# Results: maximum atomic spin moments for crystals of space group P2_1/c that contain oxygen

I ran PBE+U calculations in VASP 6.6.1 for 10 crystals of space group P2_1/c that contain oxygen and collected their maximum atomic spin moments in the table below. Unlike the other columns, the mean atomic mass follows directly from the formula.

| crystal | max. spin moment of an atom (μB) | mean atomic mass (u) |
|---|---|---|
| Gd2ZnIrO6 | 6.84 | 66.8 |
| Ba4V2O7 | 1.83 | 58.7 |
| Ca2GdTaO6 | 6.84 | 51.4 |
| Rb3MnO3 | 3.75 | 51.3 |
| Y2MnCoO6 | 3.26 | 38.8 |
| Y2TiCoO6 | 2.63 | 38.1 |
| TiV2Mn2O8 | 4.54 | 29.8 |
| Co3P2O8 | 2.78 | 28.2 |
| NaLiCoO2 | 2.60 | 24.2 |
| Mg2MnP2O8 | 4.66 | 22.6 |

The 4 crystals that contain cobalt have a mean maximum atomic spin moment of 2.82 μB, the others one of 4.74 μB. Set side by side, the maximum atomic spin moments and mean atomic masses of these crystals show no clear pattern.